### Crystals that contain fluorine: band gaps

For 9 crystals that contain fluorine, the table gives the band gaps as calculated with HSE06@PBE in GPAW. Before these calculations, the structures were relaxed with PBEsol. The mean atomic mass comes from the formula alone, not from the calculations.

```
crystal   structure  mean atomic mass (u)  band gap (eV)
MgF2         rutile                  20.8            9.3
LiAlF4        P-43m                  18.3            9.4
CsKH2F4        I422                  31.3            8.6
RbKZn2F6     P4/mmm                  36.9            6.3
BeF2         rutile                  15.7           11.5
CsF       rock salt                  76.0            7.5
InAsOF5        C2/m                  37.6            2.2
InF3      ReO3 type                  43.0            6.1
Ba2ClF3         R3m                  61.2            7.4
```

In the table, BeF2 has the largest band gap, at 11.5 eV, and InAsOF5 has the smallest band gap, at 2.2 eV. A larger band gap generally goes with a lower mean atomic mass. Compare CsF with InAsOF5: the band gap is 7.5 eV and 2.2 eV, so CsF has the larger band gap. The mean atomic mass of CsF (76.0 u) is nevertheless higher than that of InAsOF5 (37.6 u).